Below are 8 crystals of two elements. Their mean nearest-neighbour distance and formation energy come from calculations with PBE in VASP. The column with the mean atomic mass needs no calculation. The formula is enough to find it.

\begin{tabular}{lrrr}
\hline
crystal & mean atomic mass (u) & mean nearest-neighbour distance (Å) & formation energy (eV/atom) \\
\hline
Sb4N5 (I4/m) & 62 & 2.16 & 0.84 \\
Si5C7 (Cm) & 19 & 1.73 & 0.39 \\
Na3Au (Fm-3m) & 66 & 3.18 & -0.19 \\
In2Ni3 (R-3m) & 81 & 2.61 & -0.14 \\
AlH3 (Fd-3m) & 8 & 1.72 & -0.01 \\
YSc (R-3m) & 67 & 3.40 & 0.07 \\
CeZr3 (Cu3Au type) & 103 & 3.26 & 0.12 \\
ScZn5 (P6/mmm) & 62 & 2.64 & -0.20 \\
\hline
\end{tabular}

There is a trend in the table. Crystals with a higher mean atomic mass tend to have a larger mean nearest-neighbour distance. In2Ni3 does not fit the trend when compared with Na3Au. It has the higher mean atomic mass of the two (81 u and 66 u). However, its mean nearest-neighbour distance is smaller (2.61 Å and 3.18 Å). Of all the crystals, YSc has the largest mean nearest-neighbour distance (3.40 Å). AlH3 has the smallest mean nearest-neighbour distance (1.72 Å).